The table gives band gap and lattice parameter a for 14 crystals of space group Pnnm, calculated with PBE in CP2K 2026.2.

```
crystal  band gap (eV)   a (Å)
CaCl2             5.32  6.3986
MoSb2             0.00  6.3308
OsSb2             0.39  6.0414
MgGe2B2           0.00  6.0207
PtGe2             0.00  5.8233
CoSb2             0.00  5.6594
MgSi2B2           0.00  5.6421
AuSe2             0.00  5.1345
CuSe2             0.00  5.0615
RuSe2             0.61  4.9518
PtAs2             0.00  4.8712
FeSe2             0.37  4.8342
MnS2              0.00  4.7116
MgB2C2            1.42  4.6429
```

The lattice parameter a ranges from 4.6429 Å for MgB2C2 to 6.3986 Å for CaCl2. No clear pattern links the band gap to the lattice parameter a among these crystals. The 3 crystals that contain antimony have a mean lattice parameter a of 6.0105 Å. The others average 5.2811 Å. CaCl2 (6.3986 Å) and MoSb2 (6.3308 Å) are close in lattice parameter a, yet their band gap values, 5.32 eV and 0.00 eV, differ clearly.